# Table of lattice parameter a and density of states near the Fermi level for crystals of space group P6_3/mmc that contain nitrogen

Calculations with r2SCAN in the unnamed plane-wave code supplied the lattice parameter a and density of states near the Fermi level shown below for 13 crystals of space group P6_3/mmc that contain nitrogen.

| crystal | a (Å) | DOS within 0.2 eV of the Fermi level (states/eV per atom) |
|---|---|---|
| ScTaN2 | 3.058 | 0.02 |
| YTaN2 | 3.172 | 0.03 |
| ZrHfN2 | 3.192 | 0.07 |
| ZnAgN | 3.371 | 0.10 |
| TaN | 2.919 | 0.21 |
| Hf2InN | 3.235 | 0.34 |
| MoN | 2.845 | 0.35 |
| Zr2InN | 3.292 | 0.40 |
| VMoN2 | 2.817 | 0.44 |
| Ti2InN | 3.071 | 0.54 |
| TiMoN2 | 2.853 | 0.60 |
| CuAgN | 3.251 | 0.60 |
| Zr2TiN | 3.203 | 0.75 |

Across the table, the density of states near the Fermi level does not follow the lattice parameter a in any evident way. Splitting the table gives a mean density of states near the Fermi level of 0.63 states/eV per atom for the 3 crystals that contain titanium and of 0.26 states/eV per atom for all others. The density of states near the Fermi level decreases steadily along the series Ti2InN 0.54 states/eV per atom, Zr2InN 0.40 states/eV per atom, Hf2InN 0.34 states/eV per atom, in which one element is replaced by the next below it in its group.